Minimum direct gaps in a set of crystals that contain lead

This table collects revTPSS results for the minimum direct gaps of 18 crystals that contain lead. I performed the calculations with VASP 6.6.1. All structures were relaxed with r2SCAN prior to the calculations reported here. I list the mean atomic mass for reference. It follows from the chemical formula rather than from the calculations.

```
crystal             mean atomic mass (u)  minimum direct gap (eV)
Pb3Se2S (Immm)                       135                     0.39
CdPbTeSe (R3m)                       132                     1.27
Pb2SeS (R-3m)                        131                     0.41
Pb2SeS (Pmn2_1)                      131                     0.42
Pb2SeS (P4/mmm)                      131                     0.29
Pb5SeS4 (C2/m)                       124                     0.42
CdPbSe2 (R-3m)                       119                     0.85
Zn4Cd2SnPbTe8 (Pm)                   115                     1.36
PbF2 (Pnma)                           82                     4.54
Hf3SnPb2O9 (P-3m1)                    81                     2.13
LuNbPb2O6 (P4/mmm)                    78                     0.75
BaSn2PbO6 (P4/mmm)                    68                     2.12
Ti2SnPb3O9 (Pm)                       65                     2.27
Ba2TiPbO6 (Pmm2)                      63                     0.93
SrZr2PbO6 (I-42m)                     57                     3.43
GaPbBO4 (Pnma)                        50                     3.38
ZrAl2PbO6 (I-42m)                     45                     2.82
Si2GePbO8 (P3m1)                      39                     1.56
```

In general, the minimum direct gap is smaller where the mean atomic mass is higher, although the trend is not strict. An exception is found for PbF2 and Si2GePbO8: the mean atomic mass of PbF2 is higher (82 u against 39 u), yet its minimum direct gap is larger (4.54 eV against 1.56 eV). A nearly identical mean atomic mass (82 u for PbF2, 81 u for Hf3SnPb2O9) does not imply a similar minimum direct gap: the values are 4.54 eV and 2.13 eV. I find a mean minimum direct gap of 0.39 eV for the 5 crystals that contain sulfur, and of 2.11 eV for all others. At the upper end of the minimum direct gap values lies PbF2 with 4.54 eV. At the lower end lies Pb2SeS (P4/mmm) with 0.29 eV.